Electron affinity, band gap and mean nearest-neighbour distance of films that contain rubidium

For 7 films that contain rubidium, the table gives the electron affinity, band gap and mean nearest-neighbour distance as PBE calculations in GPAW 26.7.0 yield them.

```
crystal,crystal structure,film,electron affinity (eV),band gap (eV),mean nearest-neighbour distance (Å)
Rb2K3F5(001),–,"14 Å, Rb at the surface",0.700,4.710,2.71
Rb2Se(111),antifluorite,13.8 Å,1.311,1.708,3.51
RbAlF4(100),P4/mbm,7.8 Å,1.548,5.858,1.98
RbYS2(11-20),R-3m,8.2 Å,1.980,2.509,2.81
CsRbLu2Se4(010),C2/m,8.4 Å,2.204,2.105,2.92
Cs2Rb2Se3S3(010),Cm,11.9 Å,3.353,1.086,2.72
RbMnBr3(10-10),P6_3/mmc,19.8 Å,3.450,1.194,2.89
```

Of all entries, RbAlF4(100) shows the largest band gap (5.858 eV), while Cs2Rb2Se3S3(010) shows the smallest (1.086 eV). On the whole, the band gap falls as the electron affinity rises: where the electron affinity is larger, the band gap is mostly smaller. RbYS2(11-20) and Rb2Se(111) run against this trend: RbYS2(11-20) has the larger electron affinity (1.980 eV against 1.311 eV), yet its band gap is larger, 2.509 eV against 1.708 eV. Averaged over the 3 crystals that contain selenium, the band gap comes to 1.633 eV, compared with 3.568 eV for the rest.